Summary of computed density of states near the Fermi level and Fermi velocity for crystals with the half-Heusler structure

Calculations with r2SCAN, carried out in GPAW, gave the density of states near the Fermi level and Fermi velocity of 13 crystals with the half-Heusler structure shown in the table. Before the properties were calculated, each structure had been relaxed at the PBEsol level. The mean atomic mass column was determined from the composition alone and did not depend on the calculations.

```json
[
  {"crystal": "CoNiSi", "DOS within 0.2 eV of the Fermi level (states/eV per atom)": 1.188, "mean Fermi velocity (×10⁵ m/s)": 2.546, "mean atomic mass (u)": 49},
  {"crystal": "HfCoSb", "DOS within 0.2 eV of the Fermi level (states/eV per atom)": 1.012, "mean Fermi velocity (×10⁵ m/s)": 1.129, "mean atomic mass (u)": 120},
  {"crystal": "CoMoSi", "DOS within 0.2 eV of the Fermi level (states/eV per atom)": 0.997, "mean Fermi velocity (×10⁵ m/s)": 1.997, "mean atomic mass (u)": 61},
  {"crystal": "HfCoAs", "DOS within 0.2 eV of the Fermi level (states/eV per atom)": 0.980, "mean Fermi velocity (×10⁵ m/s)": 1.262, "mean atomic mass (u)": 104},
  {"crystal": "HfCoBi", "DOS within 0.2 eV of the Fermi level (states/eV per atom)": 0.682, "mean Fermi velocity (×10⁵ m/s)": 1.475, "mean atomic mass (u)": 149},
  {"crystal": "TaNiSi", "DOS within 0.2 eV of the Fermi level (states/eV per atom)": 0.680, "mean Fermi velocity (×10⁵ m/s)": 4.038, "mean atomic mass (u)": 89},
  {"crystal": "NiPtSi", "DOS within 0.2 eV of the Fermi level (states/eV per atom)": 0.565, "mean Fermi velocity (×10⁵ m/s)": 7.212, "mean atomic mass (u)": 94},
  {"crystal": "InAuBi", "DOS within 0.2 eV of the Fermi level (states/eV per atom)": 0.563, "mean Fermi velocity (×10⁵ m/s)": 8.446, "mean atomic mass (u)": 174},
  {"crystal": "InCuAu", "DOS within 0.2 eV of the Fermi level (states/eV per atom)": 0.378, "mean Fermi velocity (×10⁵ m/s)": 11.440, "mean atomic mass (u)": 125},
  {"crystal": "CoSiGe", "DOS within 0.2 eV of the Fermi level (states/eV per atom)": 0.375, "mean Fermi velocity (×10⁵ m/s)": 7.245, "mean atomic mass (u)": 53},
  {"crystal": "NiSiGe", "DOS within 0.2 eV of the Fermi level (states/eV per atom)": 0.303, "mean Fermi velocity (×10⁵ m/s)": 7.781, "mean atomic mass (u)": 53},
  {"crystal": "MnNiSb", "DOS within 0.2 eV of the Fermi level (states/eV per atom)": 0.246, "mean Fermi velocity (×10⁵ m/s)": 8.381, "mean atomic mass (u)": 78},
  {"crystal": "AlInSi", "DOS within 0.2 eV of the Fermi level (states/eV per atom)": 0.229, "mean Fermi velocity (×10⁵ m/s)": 9.875, "mean atomic mass (u)": 57}
]
```

- The highest Fermi velocity in the set belonged to InCuAu, at 11.440 ×10⁵ m/s, while HfCoSb had the lowest Fermi velocity, at 1.129 ×10⁵ m/s.
- The density of states near the Fermi level tended to be lower where the Fermi velocity was higher, with some exceptions.
- Compared with HfCoAs, CoNiSi had a higher Fermi velocity (2.546 ×10⁵ m/s against 1.262 ×10⁵ m/s) but a higher density of states near the Fermi level (1.188 states/eV per atom against 0.980 states/eV per atom), contrary to the trend.
- InCuAu and MnNiSb also ran counter to the tendency, in that InCuAu had a higher Fermi velocity than MnNiSb (11.440 ×10⁵ m/s and 8.381 ×10⁵ m/s, respectively) but a density of states near the Fermi level that was higher (0.378 states/eV per atom compared with 0.246 states/eV per atom).
- The Fermi velocity showed no steady trend down the group, as the series HfCoAs 1.262 ×10⁵ m/s, HfCoSb 1.129 ×10⁵ m/s, HfCoBi 1.475 ×10⁵ m/s illustrates.